This memo covers 16 crystals of space group Cm that contain oxygen. Their volume per atom, band gap, effective electron mass and effective hole mass come from PBE calculations run in VASP and are given in the table that follows.

\begin{tabular}{lrrrr}
\hline
crystal & volume per atom (Å³) & band gap (eV) & electron mass (mₑ) & hole mass (mₑ) \\
\hline
MgZnCd2O4 & 14.492 & 0.568 & 0.13 & 0.4 \\
MgZn6CdO8 & 12.897 & 0.769 & 0.15 & 0.5 \\
Lu4S5O & 21.030 & 1.843 & 0.47 & 0.5 \\
CaZnCd2O4 & 15.950 & 0.724 & 0.17 & 0.5 \\
MgBeO2 & 9.449 & 4.321 & 0.42 & 1.2 \\
MnSiCO & 11.310 & 1.157 & 1.67 & 1.2 \\
CdSn5O6 & 18.449 & 0.496 & 0.57 & 1.4 \\
TiSiN2O & 13.323 & 2.050 & 1.84 & 1.4 \\
HfSnSO3 & 14.855 & 1.201 & 0.34 & 1.7 \\
Zr2Si2SO7 & 12.731 & 2.830 & 1.95 & 1.7 \\
Sc2SiSnO7 & 13.306 & 3.805 & 0.65 & 2.1 \\
Ta2O5 & 13.164 & 3.043 & 2.28 & 2.3 \\
LuIn3O6 & 13.850 & 1.466 & 0.22 & 3.1 \\
LuAl3O6 & 11.035 & 4.014 & 0.37 & 3.5 \\
Al2Ga2SiO8 & 10.354 & 3.162 & 0.35 & 3.7 \\
MgZnAl4O8 & 10.048 & 3.262 & 0.34 & 4.0 \\
\hline
\end{tabular}

The largest volume per atom in the table belongs to Lu4S5O, and the smallest volume per atom belongs to MgBeO2. Sorting by volume per atom and by band gap gives broadly opposite orders, since crystals with a larger volume per atom tend to have a smaller band gap. A counterexample: Lu4S5O (volume per atom 21.030 Å³, band gap 1.843 eV) and MgZnCd2O4 (volume per atom 14.492 Å³, band gap 0.568 eV). The volume per atom of Lu4S5O is larger, yet its band gap is larger. A second exception is TiSiN2O, which has a larger volume per atom than MnSiCO (13.323 Å³ against 11.310 Å³), yet its band gap is larger than that of MnSiCO (2.050 eV against 1.157 eV). Although the volume per atom of TiSiN2O (13.323 Å³) almost matches that of Sc2SiSnO7 (13.306 Å³), the band gap does not: 2.050 eV against 3.805 eV. The 3 crystals that contain aluminium have a mean volume per atom of 10.479 Å³. The others average 14.216 Å³.